Maximum gap near the Fermi level and distance to the site's neighbours in point defects in crystals that contain silicon, calculated values

We tabulate the maximum gap near the Fermi level and distance to the site's neighbours for 7 point defects in crystals that contain silicon. Every entry was calculated. The method is optB88-vdW, and the program is CP2K.

| crystal | crystal structure | defect | max. gap near the Fermi level (eV) | mean distance to neighbours (Å) |
|---|---|---|---|---|
| Si2Ge | Pm | B-doped, cell of 24 atoms | 0.52 | 2.135 |
| Si11Sn | Cm | 4.55% Ga | 0.41 | 2.426 |
| Si5Ge | C2/m | As-doped, cell of 24 atoms | 0.52 | 2.481 |
| Si7Ge3 | Imm2 | 6.67% As | 0.63 | 2.489 |
| SiSn3C4 | P-43m | P-doped, cell of 32 atoms | 1.36 | 2.439 |
| SiC | Imm2 | 25% N, −3% biaxial strain in the (110) plane | 1.54 | 1.874 |
| SiGe2 | C2/m | B-doped, cell of 24 atoms | 0.35 | 2.164 |

SiC with 25% N has the largest maximum gap near the Fermi level in the table, at 1.54 eV. B-doped SiGe2 has the smallest, at 0.35 eV. Knowing the maximum gap near the Fermi level does not help to predict the distance to the site's neighbours for these crystals. The mean maximum gap near the Fermi level is 0.51 eV for the 4 crystals that contain germanium. It is 1.10 eV for the others.